**Crystals of space group P-4m2, calculated minimum optical phonon frequency and band gap**

The minimum optical phonon frequency and band gap below were calculated for 13 crystals of space group P-4m2 with PBE, using Quantum ESPRESSO.

\begin{tabular}{lrr}
\hline
crystal & min. optical phonon at Γ (cm⁻¹) & band gap (eV) \\
\hline
ScNbO4 & -149 & 1.91 \\
ZrTi3O8 & -133 & 2.08 \\
ZrHfS4 & -67 & 0.85 \\
ZrHf3Se8 & -49 & 0.23 \\
RbMgScN2 & 42 & 1.30 \\
In2SbAs & 42 & 0.00 \\
InCuTe2 & 45 & 0.00 \\
CuInS2 & 64 & 0.00 \\
Zn2TeS & 67 & 0.88 \\
In2AsN & 68 & 0.00 \\
Mg2SeS & 103 & 2.74 \\
AlBAs2 & 123 & 0.63 \\
YGaN2 & 161 & 0.41 \\
\hline
\end{tabular}

Of all entries, YGaN2 has the highest minimum optical phonon frequency (161 cm⁻¹) and ScNbO4 the lowest (−149 cm⁻¹). Minimum optical phonon frequency and band gap are not clearly related in these data.

In this table, a frequency below zero marks an imaginary mode and thus a structure that is not stable in this form.